Films that contain selenium: electron affinity and band gap

The table holds calculated electron affinity and band gap. It covers 11 films that contain selenium. The method is LAK, and the program is VASP 6.6.1. The structures used here come from an earlier relaxation with LDA.

\begin{tabular}{lrrrr}
\hline
crystal & crystal structure & film & electron affinity (eV) & band gap (eV) \\
\hline
BeSe(110) & zinc blende & 5.4 Å & 3.8 & 2.6 \\
Zn3Cd2Se2S3(11-20) & R3m & 5.9 Å & 3.5 & 2.7 \\
Bi3SbTe5Se(010) & Cm & 8.6 Å & 4.2 & 0.5 \\
Zn2TeSe(11-20) & P3m1 & 8.2 Å & 3.0 & 2.7 \\
Ag2Se(100) & Cmcm & 9.0 Å & 4.5 & 1.2 \\
TlSe(101) & I4/mcm & 10.3 Å & 4.3 & 0.9 \\
Ge3Se2O4(101) & – & 7 Å, Se at the surface & 4.3 & 1.2 \\
Sn2Pb5Se7(110) & – & 15 Å, Sn at the surface & 4.3 & 0.5 \\
Ge2Pb5Se7(110) & – & 15 Å, Ge at the surface & 5.0 & 0.2 \\
PbSe(110) & – & 15 Å, Pb at the surface & 4.0 & 0.5 \\
CdSe(10-10) & wurtzite & 14.8 Å & 4.1 & 1.8 \\
\hline
\end{tabular}

The electron affinity ranges from 3.0 eV for Zn2TeSe(11-20) to 5.0 eV for Ge2Pb5Se7(110). Where the band gap is larger, the electron affinity is usually smaller.

Ag2Se(100) and Bi3SbTe5Se(010) run against this tendency. The band gap of Ag2Se(100) is larger, at 1.2 eV against 0.5 eV. Yet its electron affinity is larger, at 4.5 eV against 4.2 eV. Ge3Se2O4(101) and PbSe(110) likewise break the pattern. The band gap is larger for Ge3Se2O4(101) (1.2 eV) than for PbSe(110) (0.5 eV). The electron affinity of Ge3Se2O4(101) (4.3 eV) is still larger than that of PbSe(110) (4.0 eV). The mean electron affinity is 4.4 eV for the 3 crystals that contain lead. For the remaining crystals it is 4.0 eV.